In this exercise we look at 9 crystals of space group Pmm2. Their Young's modulus, mean nearest-neighbour distance and Poisson's ratio were calculated with PET-OMAD-S, using UPET 0.3.1, and are listed in the table.

```
crystal       Young's modulus (GPa)  mean nearest-neighbour distance (Å)  Poisson's ratio
In3AgSbAsSe2                   45.7                                 2.65             0.34
MgHf2Nb                        99.0                                 2.99             0.32
In7BAs8                        65.7                                 2.49             0.31
AlGaBiAs                       65.3                                 2.55             0.29
AlGa2InSbAs3                   74.1                                 2.51             0.28
AlGaSbP                        86.2                                 2.46             0.27
Si11Ge                        124.6                                 2.35             0.26
TaNbN2                        486.7                                 2.21             0.24
HfTi3C2N2                     428.0                                 2.14             0.22
```

On the whole, the Young's modulus is lower where the Poisson's ratio is higher. MgHf2Nb goes against this tendency. Its Poisson's ratio is higher than that of AlGaBiAs (0.32 against 0.29), yet its Young's modulus, 99.0 GPa, is higher than the 65.3 GPa of AlGaBiAs. For the 4 crystals that contain arsenic, the Young's modulus averages 62.7 GPa. The other crystals average 244.9 GPa. Not all of these crystals are necessarily possible to make, and some exist only on paper. Calculations like these cannot settle that question.